Here we look at 10 point defects in crystals that contain zinc. For each one, the table gives the distance to the site's neighbours and change in volume per atom, calculated with PBEsol using GPAW 26.7.0.

\begin{tabular}{lrrrr}
\hline
crystal & crystal structure & defect & mean distance to neighbours (Å) & change in volume (\%) \\
\hline
ZnSnSb2 & I-42d & 25\% Al & 2.6683 & -2.8 \\
ZnCdSe2 & P-4m2 & 12.5\% Cu & 2.3987 & -2.2 \\
ZnO & zinc blende & 25\% H & 1.9212 & -1.5 \\
ZnHgS2 & P3m1 & Al-doped, cell of 36 atoms & 2.2698 & -1.1 \\
CaZn2P2 & C2/m & 25\% Si, +1.5\% biaxial strain in the (11-20) plane & 2.4625 & -0.1 \\
Zn5Ga & P-6m2 & 5\% Al & 2.7378 & 1.0 \\
ZnTe & P6\_422 & 16.7\% Bi & 2.7506 & 1.0 \\
LiZn3 & P6\_3/mmc & Ga-doped, cell of 24 atoms & 2.7262 & 1.3 \\
Zn3HgTe2S2 & P3m1 & 12.5\% Cl & 2.7967 & 3.0 \\
MgZnCdS3 & P3m1 & Te-doped, cell of 24 atoms & 2.7633 & 3.7 \\
\hline
\end{tabular}

The largest distance to the site's neighbours belongs to Zn3HgTe2S2 with 12.5% Cl (2.7967 Å), and the smallest to ZnO with 25% H (1.9212 Å). As a general tendency, the distance to the site's neighbours is larger where the change in volume per atom is larger. Al-doped ZnHgS2 and ZnSnSb2 with 25% Al go against this. With −1.1 %, Al-doped ZnHgS2 has the larger change in volume per atom (for ZnSnSb2 with 25% Al it is −2.8 %), but the distance to the site's neighbours of Al-doped ZnHgS2, 2.2698 Å, is smaller than that of ZnSnSb2 with 25% Al, 2.6683 Å.